Crystals of space group P-31m, net spin moment per atom and lattice parameter a from calculation

Table contents: net spin moment per atom and lattice parameter a of 7 crystals of space group P-31m, from PBEsol calculations performed with VASP.

| crystal | net moment per atom (μB) | a (Å) |
|---|---|---|
| Co7Ni2 | 1.38 | 4.239 |
| Ni2Rh7 | 0.00 | 4.577 |
| Fe2N | 0.90 | 4.664 |
| Al6Co2Ni | 0.13 | 4.789 |
| NiAs2O6 | 0.22 | 4.801 |
| NiSb2O6 | 0.22 | 5.184 |
| BaMo2O6 | 0.21 | 5.334 |

The largest net spin moment per atom is found for Co7Ni2, the smallest net spin moment per atom for Ni2Rh7. Net spin moment per atom varies independently of lattice parameter a across the listed crystals, as far as the table shows.